Listed below are 11 crystals that contain magnesium together with their band gaps, as calculated with AM05 using VASP. The geometries had been optimized with r2SCAN prior to the calculations reported here. The mean atomic mass requires no calculation, since it is determined by the formula alone.

```
crystal,structure,mean atomic mass (u),band gap (eV)
CaMgC4,Cmmm,19,1.84
NaMgP,P6_3mc,26,0.86
Mg2Zn5O7,R3m,35,1.04
MgZn3O4,Cmc2_1,36,1.39
MgRh2O4,spinel,42,1.05
MgZn3P2S,P4/mmm,45,0.00
NaMgSb,P6_3mc,56,0.79
YMgAg,P-62m,74,0.00
Y3Mg3Ag2Au,Amm2,84,0.00
MgZn3Bi2S,P4/mmm,96,0.00
YMgAu,P-62m,103,0.00
```

For most pairs of crystals, the one with the larger band gap has the lower mean atomic mass. The trend does not hold for MgZn3O4 and NaMgP. Although the band gap of MgZn3O4 is larger, at 1.39 eV compared with 0.86 eV, its mean atomic mass is higher: 36 u against 26 u. Band gaps calculated with AM05 are usually smaller than measured ones. Calculations such as these cannot establish that every crystal here can be made, and some of the crystals exist only on paper.